Calculated Young's modulus, elastic constant C13, elastic constant C11 and minimum direct gap of crystals that contain arsenic

This table covers 20 crystals that contain arsenic. The Young's modulus, elastic constant C13, elastic constant C11 and minimum direct gap shown for each were computed with LDA, and the runs were done in CP2K.

```
crystal,Young's modulus (GPa),C13 (GPa),C11 (GPa),minimum direct gap (eV)
AlBAsN (P3m1),264.3,50,347.00,0.587
Al3AsP2 (I-4m2),119.0,62,156.21,1.793
Al2GaAs2P (P3m1),115.5,39,149.00,1.392
Ca4As2O (I4/mmm),114.8,30,147.69,1.261
GaAs (wurtzite),112.9,31,140.34,0.424
AlGa4As5 (I-4),112.7,53,125.17,0.760
Al2InAsP2 (P3m1),102.9,42,137.16,1.088
AlGaInAs3 (P3m1),95.0,36,123.14,0.164
AlIn2AsP2 (P3m1),92.0,40,124.90,0.620
CdSiAs2 (I-42d),90.2,57,106.88,0.652
ScAsTe2Se (R3m),83.3,32,104.26,0.506
SbAsTe2Se (R3m),66.5,27,101.36,0.260
As2Te2S (R-3m),66.0,23,117.97,0.589
TiAsCl (P3m1),64.9,12,116.96,0.833
CuAsPCl (P3m1),51.2,36,105.49,0.587
AsTeI (P3m1),44.3,15,75.44,1.081
ScAlAs2 (P3m1),39.6,55,90.53,1.595
Ca2AsCl (P3m1),29.6,26,68.33,1.641
Rb2Ca2SbAs (P4mm),29.2,16,45.61,1.545
AsI3 (P-31m),16.9,4,38.66,1.876
```

- In this table, AlBAsN has the highest Young's modulus, at 264.3 GPa, and AsI3 the lowest, at 16.9 GPa.
- Crystals with a higher Young's modulus mostly have a higher elastic constant C11 as well, though the trend is not strict.
- One exception is ScAsTe2Se, with a Young's modulus of 83.3 GPa and an elastic constant C11 of 104.26 GPa, compared with TiAsCl, with a Young's modulus of 64.9 GPa and an elastic constant C11 of 116.96 GPa. Its Young's modulus is higher, but its elastic constant C11 is lower.
- A second exception is CdSiAs2 against As2Te2S: CdSiAs2 has the higher Young's modulus (90.2 GPa against 66.0 GPa), yet its elastic constant C11 of 106.88 GPa is lower than the 117.97 GPa of As2Te2S.
- The 8 crystals that contain aluminium have a mean Young's modulus of 117.6 GPa, and the others one of 64.2 GPa.